The table below lists 16 crystals that contain platinum with their volume per atom and density of states near the Fermi level, all of them calculated with PBEsol in VASP.

```
crystal                volume per atom (Å³)  DOS within 0.2 eV of the Fermi level (states/eV per atom)
Pt4Si3Ge (Pm)                        15.217                                                       0.23
Pd3PtGe4 (Pm)                        15.925                                                       0.29
PtRhSi (half-Heusler)                14.648                                                       0.32
LiPtGe2 (Pnnm)                       15.727                                                       0.33
NiPt2RuSi4 (Pm)                      13.810                                                       0.36
Ni3PtGe4 (R3)                        13.533                                                       0.40
FePtSi4 (R-3m)                       14.113                                                       0.44
Ga4Ni3Pt (Cmmm)                      12.586                                                       0.44
Ag5Pt3 (Pm)                          15.906                                                       0.49
NiPdPtSi (Pmc2_1)                    13.484                                                       0.55
Ti2Al5Pt (P2)                        15.523                                                       0.57
La2ZnPtGe2 (P-6m2)                   22.563                                                       0.62
InPt3 (Cu3Au type)                   15.917                                                       0.74
ZnAgPt6 (P4/mmm)                     14.908                                                       0.78
PtRu2 (CdI2 type)                    13.927                                                       1.02
CoNiPt (I4mm)                        12.117                                                       1.11
```

Knowing the density of states near the Fermi level of a crystal here doesn't tell you much about its volume per atom, since the two aren't related in any obvious way. Of all the crystals here, the volume per atom is largest for La2ZnPtGe2 (22.563 Å³) and smallest for CoNiPt (12.117 Å³). The mean volume per atom is 13.106 Å³ for the 5 crystals that contain nickel and 15.852 Å³ for all the rest.